Formation energies of crystals that contain tellurium

For 15 crystals that contain tellurium, the formation energies were calculated with VASP at the r2SCAN+rVV10 level and are given in the table. Unlike the other columns, the mean atomic mass is not calculated but taken from the formula.

| crystal | structure | formation energy (eV/atom) | mean atomic mass (u) |
|---|---|---|---|
| As4Te3S3 | C2/m | 0.00 | 78 |
| Ge3Te2Se | P3m1 | −0.08 | 92 |
| Zn4Te3S | P-43m | −0.61 | 85 |
| Nb3Au2TeS6 | P-62m | −0.94 | 83 |
| AlSiTe | R-3m | −0.29 | 61 |
| WSnTe4 | P3m1 | 0.09 | 135 |
| GaTlTeSe | P-6m2 | −0.32 | 120 |
| MoSnTe4 | P3m1 | −0.02 | 121 |
| LiInTe2 | P3m1 | −0.65 | 94 |
| Bi2Te2S | R3m | −0.31 | 141 |
| Pt3Te4 | R-3m | −0.42 | 157 |
| ZnSnTe2 | P-6m2 | −0.18 | 110 |
| InGe2SbTe5 | R3m | −0.15 | 113 |
| AgBiTe2 | R-3m | −0.19 | 143 |
| SnTeS | P-6m2 | −0.06 | 93 |

No clear relation between the mean atomic mass and the formation energy can be seen in this table. The highest formation energy in the table is that of WSnTe4, 0.09 eV/atom, and the lowest is that of Nb3Au2TeS6, −0.94 eV/atom. Separating the 4 crystals that contain tin from the others gives mean formation energies of −0.04 eV/atom and −0.36 eV/atom, respectively.